Table of Young's modulus, elastic constant C13 and density for crystals of space group P6_3mc that contain carbon

Calculated Young's modulus, elastic constant C13 and density are given for 7 crystals of space group P6_3mc that contain carbon. The calculations used PET-OMat-S and were run in UPET 0.3.1.

```
crystal	Young's modulus (GPa)	C13 (GPa)	density (g/cm³)
ReBC	455.97	249.13	13.22
Ti2AlMoC2	306.92	106.17	5.38
CrAlMoC	262.12	124.83	6.29
Si2PbC3	261.39	55.71	6.38
MoSi2C3	248.17	102.19	4.64
SnC	214.32	44.27	6.62
VSbC2	102.51	66.93	5.70
```

- Of the crystals listed, ReBC has the highest elastic constant C13, at 249.13 GPa, and SnC the lowest, at 44.27 GPa.
- Crystals with a higher elastic constant C13 tend to have a higher Young's modulus as well, though not in every case.
- CrAlMoC and Ti2AlMoC2 do not follow this tendency. CrAlMoC has the higher elastic constant C13 (124.83 GPa against 106.17 GPa), but its Young's modulus (262.12 GPa) is lower than that of Ti2AlMoC2 (306.92 GPa).